# Calculated density of states near the Fermi level, maximum zone-centre phonon frequency without LO shift, density and Fermi velocity of crystals that contain titanium

In this section I turn to 7 crystals that contain titanium. Their density of states near the Fermi level, maximum zone-centre phonon frequency without LO shift, density and Fermi velocity, as listed below, come from calculations with PBEsol that I carried out in the unnamed code.

```
crystal             DOS within 0.2 eV of the Fermi level (states/eV per atom)  max. phonon at Γ, no LO shift (cm⁻¹)  density (g/cm³)  mean Fermi velocity (×10⁵ m/s)
TiAlCuPt (F-43m)                                                        0.403                                 286.5            9.815                             2.6
TiNi2Pt (Heusler)                                                       0.719                                 208.6           11.809                             2.7
Ti2NiW (P4/mmm)                                                         0.905                                 305.8            9.758                             3.3
Zr2TiAl (P4/mmm)                                                        1.050                                 279.7            5.535                             3.4
TiAl (CsCl type)                                                        1.159                                 322.8            3.953                             2.7
TiW (Cmmm)                                                              1.347                                 239.8           12.304                             4.2
Ti3Sn (Cu3Au type)                                                      1.477                                 246.4            6.263                             2.0
```

- The maximum zone-centre phonon frequency without LO shift ranges from 208.6 cm⁻¹ for TiNi2Pt to 322.8 cm⁻¹ for TiAl.
- There is a tendency, though not a strict one, for the maximum zone-centre phonon frequency without LO shift to decrease as the density increases.
- I note an exception in TiAlCuPt and Ti3Sn. Although TiAlCuPt has a higher density (9.815 g/cm³) than Ti3Sn (6.263 g/cm³), its maximum zone-centre phonon frequency without LO shift of 286.5 cm⁻¹ is higher than the 246.4 cm⁻¹ found for Ti3Sn.
- Likewise, Ti2NiW has a higher density than Zr2TiAl, at 9.758 g/cm³ against 5.535 g/cm³, while its maximum zone-centre phonon frequency without LO shift of 305.8 cm⁻¹ is nonetheless higher than the value of 279.7 cm⁻¹ for Zr2TiAl.
- The 3 crystals that contain aluminium have a mean maximum zone-centre phonon frequency without LO shift of 296.3 cm⁻¹, the others one of 250.2 cm⁻¹.